Using CP2K 2026.2 with PBE, we computed the band gap and net spin moment per atom of 10 crystals of space group I4/mmm that contain oxygen. The table summarizes the results. Geometries were relaxed with PBEsol before the runs reported here.

```
crystal,band gap (eV),net moment per atom (μB)
Mg4MnO5,0.000,0.48
Ce2BiO2,0.000,0.40
K2NiO2,0.912,0.40
Na2NiO2,0.182,0.40
Rb2NiO2,1.109,0.40
Cs2NiO2,1.277,0.40
VO2,0.000,0.33
La2CoO4,0.000,0.31
Ba2CuTeO6,0.344,0.10
MnCd2O4,0.000,0.00
```

For these crystals, knowing the net spin moment per atom says little about the band gap. Mean band gap: 0.870 eV for the 4 crystals that contain nickel, 0.057 eV for the others.